**Computed bulk modulus and volume per atom for crystals of two elements**

We calculated the bulk modulus and volume per atom of 8 crystals of two elements with LDA, using VASP 6.6.1, and collected the results in the table below.

| crystal | bulk modulus (GPa) | volume per atom (Å³) |
|---|---|---|
| WSi2 (I4/mmm) | 243.26 | 13.243 |
| CuO (zinc blende) | 178.43 | 10.665 |
| YN (rock salt) | 181.25 | 14.016 |
| Mg2Sn (antifluorite) | 47.17 | 24.703 |
| TiGe (rock salt) | 128.51 | 16.358 |
| GaAs (zinc blende) | 74.91 | 22.084 |
| Cd2C (antifluorite) | 112.05 | 15.686 |
| TaN (WC type) | 381.32 | 10.505 |

On the whole, the volume per atom drops as the bulk modulus rises, though not in every case. WSi2 and CuO run the other way. The bulk modulus of WSi2, at 243.26 GPa, is higher than the 178.43 GPa of CuO, yet the volume per atom of WSi2 is larger, at 13.243 Å³ against 10.665 Å³. The range of volume per atom runs from 10.505 Å³ for TaN up to 24.703 Å³ for Mg2Sn.

Densities from LDA usually come out slightly high, because its volumes are slightly smaller than measured ones.